For 10 crystals that contain bismuth, the densities of states near the Fermi level were calculated with PBEsol using Quantum ESPRESSO and are given below. The mean atomic mass is not a calculated result but follows directly from the formula.

| crystal | structure | DOS within 0.2 eV of the Fermi level (states/eV per atom) | mean atomic mass (u) |
|---|---|---|---|
| HfCdBi2 | R-3m | 0.4 | 177.2 |
| RhPbBi | Ima2 | 0.6 | 173.0 |
| NaYBi6 | P4/mmm | 0.5 | 170.7 |
| NaBi3 | P6_3/mmc | 0.5 | 162.5 |
| RhBi | NiAs type | 0.6 | 155.9 |
| TiCdBi2 | R-3m | 0.7 | 144.6 |
| In2BiSb | P2_1/m | 0.3 | 140.1 |
| SrFeSnBi | I4/mmm | 1.1 | 117.8 |
| Ga2InBi2P | P3m1 | 0.2 | 117.2 |
| ScFeBi2O6 | C2/m | 0.4 | 61.5 |

The highest density of states near the Fermi level belongs to SrFeSnBi (1.1 states/eV per atom). The lowest belongs to Ga2InBi2P (0.2 states/eV per atom). The mean atomic mass does not follow the density of states near the Fermi level in any clear way here.